**Computed band gaps for a set of crystals that contain boron**

For 13 crystals that contain boron I computed the band gaps with PBEsol in Quantum ESPRESSO 7.5. The table gives the results. I used structures that had been relaxed beforehand with r2SCAN. The mean atomic mass is not a calculated result but follows from the formula.

```
crystal,structure,band gap (eV),mean atomic mass (u)
OsB2,Pmmn,0.00,71
ReB2,P6_3/mmc,0.00,69
MoB2,P6_3/mmc,0.00,39
Al2In4B2Sb3As5,Amm2,0.00,80
AlIn2BSb4,Pmm2,0.00,94
InBP2,R3m,0.00,47
BP,wurtzite,0.87,21
Sc2PbB2Se7,R32,1.84,73
B6Sb,R-3m,1.99,27
Sc2PbB2S7,R32,2.14,45
B6P,R-3m,2.41,14
Sc2PbB2O7,R32,4.08,36
BPO4,I-4,7.51,18
```

Most crystals with a higher mean atomic mass have a smaller band gap. Compared with MoB2, Sc2PbB2Se7 has a higher mean atomic mass (73 u against 39 u) and still a band gap that is larger (1.84 eV against 0.00 eV). Along Sc2PbB2O7 4.08 eV, Sc2PbB2S7 2.14 eV, Sc2PbB2Se7 1.84 eV, one element goes down a group of the periodic table and the band gap goes down throughout. Taking the 3 crystals that contain indium separately, I get a mean band gap of 0.00 eV. The other crystals average 2.08 eV. Some of these crystals exist only on paper, and calculations like these do not tell whether all of them can be made.